Calculated volume per atom and density of crystals that contain hydrogen

The table below lists the volume per atom and density of 10 crystals that contain hydrogen, as calculated with PBE in the unnamed code. While the other quantities are calculated, the mean atomic mass is fixed by the chemical formula.

| crystal | structure | volume per atom (Å³) | mean atomic mass (u) | density (g/cm³) |
|---|---|---|---|---|
| InH | rock salt | 15.89 | 57.9 | 6.1 |
| NaH | Cmcm | 15.85 | 12.0 | 1.3 |
| CsRh3H4 | Pm-3m | 14.53 | 55.7 | 6.4 |
| MgH | rock salt | 11.77 | 12.7 | 1.8 |
| Ta4H3 | P-42m | 11.52 | 103.8 | 15.0 |
| TaH | Pnma | 10.33 | 91.0 | 14.6 |
| Ta2H5 | I4/mmm | 9.70 | 52.4 | 9.0 |
| Ta3H8 | Pm-3m | 7.73 | 50.1 | 10.8 |
| MnH4 | P4/mmm | 7.44 | 11.8 | 2.6 |
| NaH6 | Pm-3m | 6.93 | 4.1 | 1.0 |

A tendency can be seen for the mean atomic mass to be higher in those crystals whose density is higher. The tendency does not hold for Ta3H8 and InH. With a density of 10.8 g/cm³, Ta3H8 exceeds InH (6.1 g/cm³) in this respect, but its mean atomic mass of 50.1 u is lower than that of InH, which is 57.9 u. The density of InH is below that of Ta3H8 even though its atoms are heavier. This follows from the volume per atom, which is 15.89 Å³ for InH and 7.73 Å³ for Ta3H8. At the upper end of the density values stands Ta4H3, with 15.0 g/cm³. At the lower end stands NaH6, with 1.0 g/cm³. Averaged over the 4 crystals that contain tantalum, the density is 12.3 g/cm³. For the others it is 3.2 g/cm³.